Table of substitution energy and distance to the site's neighbours for point defects in crystals that contain zinc

In the table, 14 point defects in crystals that contain zinc are given with their substitution energy and distance to the site's neighbours, which were obtained from MACE-MPA-0 calculations in MACE 0.3.16.

```
crystal         crystal structure                             defect  substitution energy (eV)  mean distance to neighbours (Å)
YZnGaO4                       R3m         Al-doped, cell of 28 atoms                     −3.05                            1.827
Zn2C                       rutile         Co-doped, cell of 24 atoms                     −0.10                            1.970
Sr2ZnN2                    I4/mmm         Ag-doped, cell of 25 atoms                      1.06                            2.059
MgZnO2                       R-3m         Ga-doped, cell of 28 atoms                      0.51                            2.087
ZnGeO3                        R-3         In-doped, cell of 40 atoms                      1.76                            2.160
MnZnS2                         Cm         Al-doped, cell of 32 atoms                     −0.48                            2.304
Cu2ZnSnSe4                  I-42m          S-doped, cell of 32 atoms                     −0.10                            2.378
ZnCu2GeSe4                  I-42m         Al-doped, cell of 32 atoms                     −1.51                            2.422
ZnSe                  zinc blende         Al-doped, cell of 32 atoms                      0.16                            2.439
ZnGa2S4                         –  Cu-doped, sheet, cell of 28 atoms                      1.11                            2.451
Mg2ZnCl6                        –  Se-doped, sheet, cell of 27 atoms                      2.03                            2.509
Zn3Cd8HgSe10S2                 P1         As-doped, cell of 24 atoms                      1.27                            2.524
SrZn2P2                     P-3m1         Au-doped, cell of 30 atoms                      0.62                            2.629
Cu2ZnSnS4                     I-4         Ca-doped, cell of 32 atoms                     −2.27                            2.648
```

No clear relation between distance to the site's neighbours and substitution energy is seen in this table. The distance to the site's neighbours of Au-doped SrZn2P2, 2.629 Å, is close to that of Ca-doped Cu2ZnSnS4, 2.648 Å. The substitution energy, however, is 0.62 eV for Au-doped SrZn2P2 and −2.27 eV for Ca-doped Cu2ZnSnS4.

Only neutral defects are considered, and atoms are taken to be exchanged with the pure elements in the energies given.